## Survey of maximum shift of a host atom, defect formation energy and outward shift of the neighbours across point defects in crystals that contain selenium

This section reports calculated maximum shift of a host atom, defect formation energy and outward shift of the neighbours for 8 point defects in crystals that contain selenium. All values come from MACE-MPA-0 calculations carried out in MACE.

| crystal | crystal structure | defect | max. shift of a host atom (Å) | defect formation energy (eV) | mean outward shift of neighbours (Å) |
|---|---|---|---|---|---|
| GeSeS | – | S-on-Se antisite, sheet, cell of 36 atoms | 0.04 | -0.2 | -0.02 |
| Bi2Sb2Te5Se | – | Te-on-Sb antisite (next to 6 Te), sheet, cell of 20 atoms | 0.06 | 0.8 | -0.03 |
| AgBiTeSe | R3m | Bi-on-Ag antisite, cell of 28 atoms | 0.13 | 0.2 | 0.06 |
| Cd5Se2S3 | R3m | Cd vacancy (site 5 of 5), cell of 29 atoms | 0.19 | 2.9 | -0.11 |
| CdCu2GeSe4 | I-42m | Ge-on-Cu antisite, cell of 32 atoms | 0.28 | 1.2 | 0.28 |
| LiCrSeS | R3m | S vacancy, cell of 27 atoms | 0.29 | 2.7 | 0.22 |
| CdSe | zinc blende | Se vacancy, cell of 31 atoms | 0.78 | 2.8 | -0.13 |
| ZnHgSiSe4 | I-4 | Si-on-Se antisite, cell of 35 atoms | 0.83 | 2.3 | -0.10 |

There is a general tendency for the defect formation energy to be higher where the maximum shift of a host atom is larger, although the pattern is not strict. An exception is the Si-on-Se antisite in ZnHgSiSe4 compared with the Cd vacancy in Cd5Se2S3: although the maximum shift of a host atom of the Si-on-Se antisite in ZnHgSiSe4 is larger (0.83 Å against 0.19 Å), its defect formation energy is lower (2.3 eV against 2.9 eV). The maximum shift of a host atom ranges from 0.04 Å for the S-on-Se antisite in GeSeS up to 0.83 Å for the Si-on-Se antisite in ZnHgSiSe4. Defect energies are given for neutral defects, with atoms exchanged with the pure elements.